For 12 crystals of two elements, the band gaps given below were calculated with WC, using PySCF. These calculations used structures relaxed in advance with r2SCAN. The mean atomic mass given in the table derives from the formula alone.

```
crystal,structure,mean atomic mass (u),band gap (eV)
TaGe2,P6_222,109,0.00
SnS,Pnma,75,0.85
Ca2Ge,Pnma,51,0.25
PtGe2,I4/mmm,113,0.00
Cs3Bi,Fm-3m,152,0.24
AlP,wurtzite,29,1.87
MgC2,rutile,16,2.52
Si3Ge,Cmcm,39,0.40
BN,zinc blende,12,4.37
MoP2,C2/m,53,0.00
WN,WC type,99,0.00
NbGe2,P6_222,79,0.00
```

The table shows a tendency for the band gap and the mean atomic mass to vary in opposite directions. Cs3Bi departs from this tendency: its band gap is larger than that of MoP2 (0.24 eV against 0.00 eV), yet its mean atomic mass is higher (152 u against 53 u).

The tendency is also not followed by SnS relative to Ca2Ge: with a larger band gap (0.85 eV as opposed to 0.25 eV), SnS has a higher mean atomic mass (75 u as opposed to 51 u). The mean band gap is 0.13 eV for the 5 crystals that contain germanium and 1.41 eV for the rest.